Values of density and volume per atom for 7 crystals of the CsCl type that contain thallium are given below. They were computed with VASP 6.6.1 using LDA. The mean atomic mass is not a calculated result. It follows from the chemical formula.

| crystal | density (g/cm³) | volume per atom (Å³) | mean atomic mass (u) |
|---|---|---|---|
| TlS | 9.4 | 20.97 | 118 |
| MgTl | 8.4 | 22.64 | 114 |
| TlCl | 7.9 | 25.25 | 120 |
| YTl | 9.6 | 25.49 | 147 |
| TlBr | 8.3 | 28.36 | 142 |
| SrTl | 7.8 | 30.92 | 146 |
| CsTl | 6.8 | 40.99 | 169 |

Volume per atom and density tend to move in opposite directions across the table. The tendency does not hold for YTl compared with MgTl. Although YTl has the larger volume per atom (25.49 Å³, against 22.64 Å³ for MgTl), its density of 9.6 g/cm³ is higher than the 8.4 g/cm³ of MgTl.

Density is higher for YTl than for MgTl. The volume per atom of YTl is larger, so this is due to its heavier atoms: 147 u against 114 u. Density: maximum 9.6 g/cm³ for YTl, minimum 6.8 g/cm³ for CsTl.